# A survey of bulk modulus and formation energy in crystals that contain germanium

Below, 11 crystals that contain germanium are compared by their bulk modulus and formation energy, each calculated with PBE+D3(BJ) as implemented in GPAW 26.7.0.

| crystal | structure | bulk modulus (GPa) | formation energy (eV/atom) |
|---|---|---|---|
| Ge2P2Te | P-3m1 | 48 | 0.10 |
| NaGe3 | Cu3Au type | 55 | 0.06 |
| GeS2 | Pa-3 | 87 | -0.13 |
| GeSeS | P6_3mc | 39 | -0.25 |
| GeSnSe4 | P-3m1 | 37 | -0.25 |
| GeSeS | P-3m1 | 40 | -0.26 |
| GeSeS | C2/m | 39 | -0.26 |
| GeSnSe2S2 | Pm | 38 | -0.33 |
| GeSnSe2S2 | P2/m | 39 | -0.35 |
| GeS2 | P4_2/nmc | 34 | -0.41 |
| GeS2 | I-42d | 25 | -0.43 |

The formation energy and the bulk modulus tend to rise together, with a higher formation energy generally accompanied by a higher bulk modulus. Still, there are departures from the trend, such as GeSnSe4 and GeSnSe2S2 (P2/m). Here GeSnSe4 has the higher formation energy, at -0.25 eV/atom against -0.35 eV/atom, while its bulk modulus is lower, at 37 GPa against 39 GPa. A similar case is Ge2P2Te compared with GeS2 (Pa-3). Although the formation energy of Ge2P2Te is higher (0.10 eV/atom versus -0.13 eV/atom), its bulk modulus is lower, at 48 GPa compared with 87 GPa.